### Crystals of space group R-3m that contain nitrogen: calculated longitudinal speed of sound and Young's modulus

Here we compare 10 crystals of space group R-3m that contain nitrogen in terms of their longitudinal speed of sound and Young's modulus. The values were computed with SevenNet-0, using SevenNet.

\begin{tabular}{lrr}
\hline
crystal & longitudinal speed of sound (km/s) & Young's modulus (GPa) \\
\hline
ZrPbN2 & 4.962 & 136 \\
Ni4N & 6.464 & 153 \\
RbTaN2 & 5.190 & 159 \\
Sc3AlN4 & 9.255 & 276 \\
Sc3InN4 & 7.388 & 227 \\
Ti3Nb2N5 & 7.797 & 258 \\
Ge3Sn3N8 & 6.429 & 212 \\
Sr2NF & 4.512 & 68 \\
Sc3GaN4 & 8.395 & 263 \\
Zr3Nb2N5 & 7.319 & 230 \\
\hline
\end{tabular}

- There is a general tendency for the Young's modulus to be higher where the longitudinal speed of sound is higher.
- A counterexample is provided by Ni4N and RbTaN2. With a longitudinal speed of sound of 6.464 km/s, Ni4N lies above RbTaN2 at 5.190 km/s, but its Young's modulus, at 153 GPa, is lower than the 159 GPa found for RbTaN2.
- If we separate out the 3 crystals that contain scandium, their mean Young's modulus comes to 255 GPa, while the rest average 174 GPa.